Calculation setup: PBEsol, code VASP 6.6.1. The table gives surface energy, net spin moment per atom and density of states near the Fermi level for 9 films with (110) faces that contain silicon.

| crystal | crystal structure | film | surface energy (J/m²) | net moment per atom (μB) | DOS within 0.2 eV of the Fermi level (states/eV per atom) |
|---|---|---|---|---|---|
| CoNiSi2(110) | Pmm2 | 8.6 Å | 1.496 | 0.00 | 0.548 |
| VNiSi(110) | half-Heusler | 7.7 Å | 2.175 | 0.00 | 0.571 |
| CoSi(110) | CsCl type | 11.7 Å | 1.136 | 0.20 | 0.640 |
| VPtSi(110) | half-Heusler | 6.1 Å | 1.976 | 0.24 | 0.835 |
| Mn2CdSi(110) | P4/mmm | 5.8 Å | 1.552 | 1.35 | 0.855 |
| NbFeCoSi(110) | F-43m | 6.2 Å | 2.194 | 0.00 | 0.865 |
| Fe3Si(110) | Fm-3m | 7.9 Å | 2.639 | 1.44 | 0.870 |
| CrCo2Si(110) | Heusler | 7.9 Å | 2.455 | 0.63 | 1.012 |
| MnCdCoSi(110) | P4mm | 3.9 Å | 1.720 | 0.95 | 1.103 |

Net spin moment per atom tends to follow density of states near the Fermi level: the entries with a higher density of states near the Fermi level mostly show a larger net spin moment per atom. Compare NbFeCoSi(110) with CoSi(110): density of states near the Fermi level 0.865 states/eV per atom against 0.640 states/eV per atom, so NbFeCoSi(110) has the higher density of states near the Fermi level. Its net spin moment per atom, 0.00 μB, is still smaller than the 0.20 μB of CoSi(110).

The density of states near the Fermi level of Mn2CdSi(110) (0.855 states/eV per atom) is close to that of NbFeCoSi(110) (0.865 states/eV per atom). Their net spin moment per atom values, 1.35 μB and 0.00 μB, are not. The highest density of states near the Fermi level in the table belongs to MnCdCoSi(110) (1.103 states/eV per atom), the lowest to CoNiSi2(110) (0.548 states/eV per atom).